Data on crystals that contain indium: band gap, Young's modulus, basal-plane product of resistivity and mean free path and Drude plasma energy

This table collects calculated band gap, Young's modulus, basal-plane product of resistivity and mean free path and Drude plasma energy for 8 crystals that contain indium, obtained with PBEsol as implemented in the unnamed plane-wave code.

| crystal | structure | band gap (eV) | Young's modulus (GPa) | basal-plane product of resistivity and mean free path (×10⁻¹⁶ Ω m²) | Drude plasma energy (eV) |
|---|---|---|---|---|---|
| In2CuAg | P-3m1 | 0.0 | 36.3 | 7.79 | 8.4 |
| InCuAu2 | P3m1 | 0.0 | 58.0 | 12.29 | 6.5 |
| InPd2Sb | P-6m2 | 0.0 | 82.6 | 8.18 | 6.5 |
| LaInGe | P6_3/mmc | 0.0 | 85.3 | 34.72 | 2.9 |
| InAuPd2Sn | P3m1 | 0.0 | 93.5 | 9.97 | 6.1 |
| In2Ni3Au | P6/mmm | 0.0 | 123.8 | 11.50 | 5.0 |
| In2Ni3Sn | P-6m2 | 0.0 | 152.5 | 21.04 | 4.8 |
| InMo3 | P4/mmm | 0.0 | 200.7 | 13.30 | 3.6 |

Crystals with a higher Drude plasma energy mostly have a lower Young's modulus. One case against the tendency: In2Ni3Au, with a higher Drude plasma energy than LaInGe (5.0 eV against 2.9 eV), has a Young's modulus of 123.8 GPa, which is higher than the 85.3 GPa of LaInGe. Of all entries, InMo3 has the highest Young's modulus (200.7 GPa) and In2CuAg the lowest (36.3 GPa).